In the table, 12 crystals that contain selenium appear with their band gap, longitudinal speed of sound, volume per atom and density. Each value was calculated with vdW-DF-cx in SIESTA 5.4.2.

\begin{tabular}{lrrrr}
\hline
crystal & band gap (eV) & longitudinal speed of sound (km/s) & volume per atom (Å³) & density (g/cm³) \\
\hline
PbSe (NiAs type) & 0.00 & 3.234 & 29.705 & 8.00 \\
InSe (NiAs type) & 0.00 & 3.684 & 25.802 & 6.24 \\
Sn2SeS (R-3m) & 0.00 & 4.159 & 26.084 & 5.55 \\
AlHgSbSe (R3m) & 0.00 & 3.625 & 29.532 & 6.02 \\
Pb2SeS (R-3m) & 0.44 & 3.487 & 27.928 & 7.81 \\
Cd4Te3Se (P-43m) & 0.64 & 3.252 & 32.646 & 5.79 \\
SeS (C2) & 0.65 & 3.738 & 22.538 & 4.09 \\
Zn4TeSe3 (P-43m) & 1.10 & 4.131 & 24.779 & 5.24 \\
MgZn4Se2S3 (R3m) & 1.75 & 4.804 & 22.059 & 4.06 \\
Ca2SeS (P4/mmm) & 2.24 & 5.738 & 24.273 & 3.27 \\
MgSe (wurtzite) & 2.69 & 4.508 & 27.049 & 3.17 \\
MgSe (zinc blende) & 2.70 & 4.552 & 27.077 & 3.17 \\
\hline
\end{tabular}

Of all entries, Ca2SeS had the highest longitudinal speed of sound (5.738 km/s) and PbSe the lowest longitudinal speed of sound (3.234 km/s). On the whole, the density was lower where the longitudinal speed of sound was higher. Comparing InSe with Cd4Te3Se gave a counterexample. The longitudinal speed of sound of InSe, 3.684 km/s, was higher than that of Cd4Te3Se, 3.252 km/s, whereas its density, 6.24 g/cm³, was higher than the 5.79 g/cm³ found for Cd4Te3Se. Another departure appeared when Sn2SeS was compared with SeS. Although Sn2SeS had a higher longitudinal speed of sound (4.159 km/s versus 3.738 km/s), the density we obtained for it, 5.55 g/cm³, was higher than that of SeS, which was 4.09 g/cm³.